# Overview of the calculated formation energy and mean nearest-neighbour distance of crystals that contain silicon

Listed below are the formation energy and mean nearest-neighbour distance of 15 crystals that contain silicon, as calculated with PBEsol using VASP 6.6.1. The mean atomic mass depends only on the chemical formula and is therefore not a result of the calculations.

```
crystal,formation energy (eV/atom),mean nearest-neighbour distance (Å),mean atomic mass (u)
ZrSiO4 (P4/nbm),-3.154,1.76,30.6
SiGeSn2O8 (P2/m),-1.948,1.88,38.8
W2SiGeO8 (P-4m2),-1.729,1.75,49.7
Ca3SiO (Pm-3m),-1.560,2.52,32.9
Ag2SiSnCO7 (P2_1/m),-1.469,1.67,40.5
TiCoSi (Pnma),-0.887,2.37,45.0
V5SiB2 (I4/mcm),-0.741,2.17,38.1
TaSi2 (P6_422),-0.580,2.57,79.0
Pt4SiGe3 (Pm),-0.560,2.46,128.3
HfTiSi2 (R-3m),-0.542,2.56,70.6
FePt3Si4 (R3),-0.491,2.40,94.2
Ba2EuSi6 (P-3m1),-0.469,2.65,66.1
Co2Pd2IrSi5 (P4mm),-0.414,2.47,66.3
Si3Ge5 (Pm),0.024,2.40,55.9
TaSi3Ge2C2 (Cm),0.073,2.06,54.3
```

The highest formation energy in the table is found for TaSi3Ge2C2, at 0.073 eV/atom, and the lowest for ZrSiO4, at −3.154 eV/atom. The formation energies and mean atomic masses in the table are broadly correlated: crystals with a higher formation energy mostly show a higher mean atomic mass. Counter to this tendency, the mean atomic mass of TaSi3Ge2C2 (54.3 u) is lower than that of Pt4SiGe3 (128.3 u), even though the formation energy of TaSi3Ge2C2 is higher (0.073 eV/atom vs −0.560 eV/atom).